Minimum direct gap and mean nearest-neighbour distance across sheets that contain tin

For 6 sheets that contain tin, the minimum direct gap and mean nearest-neighbour distance were calculated with rSCAN, using GPAW. The results are collected in the table that follows.

```
crystal  minimum direct gap (eV)  mean nearest-neighbour distance (Å)
CdSnS2                       2.4                                2.490
CdSnSe2                      2.0                                2.624
SnSeS                        1.7                                2.628
Sn2Se3S                      1.3                                2.649
SnSe                         1.7                                2.698
CdSnTe2                      1.5                                2.826
```

A larger mean nearest-neighbour distance usually goes along with a smaller minimum direct gap, although the pattern is not strict. The trend fails for SnSe against Sn2Se3S: SnSe leads in mean nearest-neighbour distance (2.698 Å against 2.649 Å), but its minimum direct gap is larger (1.7 eV against 1.3 eV). The largest mean nearest-neighbour distance in the table belongs to CdSnTe2 (2.826 Å), the smallest to CdSnS2 (2.490 Å).